Calculated lattice parameter a and minimum optical phonon frequency of crystals of space group P3m1 that contain carbon

Below are the lattice parameter a and minimum optical phonon frequency of 11 crystals of space group P3m1 that contain carbon. All values come from calculations with PET-OMat-S in UPET.

```json
[
  {"crystal": "Hf3Ge2SnC2", "a (Å)": 3.48, "min. optical phonon at Γ (cm⁻¹)": -26},
  {"crystal": "CaBe2CS", "a (Å)": 3.43, "min. optical phonon at Γ (cm⁻¹)": 180},
  {"crystal": "HfNb5Ge3C3", "a (Å)": 3.24, "min. optical phonon at Γ (cm⁻¹)": -66},
  {"crystal": "Ti2Si3C5", "a (Å)": 3.19, "min. optical phonon at Γ (cm⁻¹)": 94},
  {"crystal": "Si5Ge3C4", "a (Å)": 3.16, "min. optical phonon at Γ (cm⁻¹)": 24},
  {"crystal": "TaSi5C6", "a (Å)": 3.13, "min. optical phonon at Γ (cm⁻¹)": 73},
  {"crystal": "Ta3Mo3Si2C4", "a (Å)": 3.12, "min. optical phonon at Γ (cm⁻¹)": 58},
  {"crystal": "VSi5C6", "a (Å)": 3.10, "min. optical phonon at Γ (cm⁻¹)": 101},
  {"crystal": "TiTaC", "a (Å)": 3.09, "min. optical phonon at Γ (cm⁻¹)": 190},
  {"crystal": "Ti2AlW2C3", "a (Å)": 3.06, "min. optical phonon at Γ (cm⁻¹)": 43},
  {"crystal": "TaBC2", "a (Å)": 3.05, "min. optical phonon at Γ (cm⁻¹)": -330}
]
```

The lattice parameter a ranges from 3.05 Å for TaBC2 to 3.48 Å for Hf3Ge2SnC2. Comparing the minimum optical phonon frequency with the lattice parameter a, no clear pattern appears in these data. Averaged over the 3 crystals that contain germanium, the lattice parameter a comes to 3.29 Å, compared with 3.15 Å for the rest.

In the table of phonon frequencies, a negative value marks an imaginary frequency. Such a frequency shows that the structure is not stable in this form.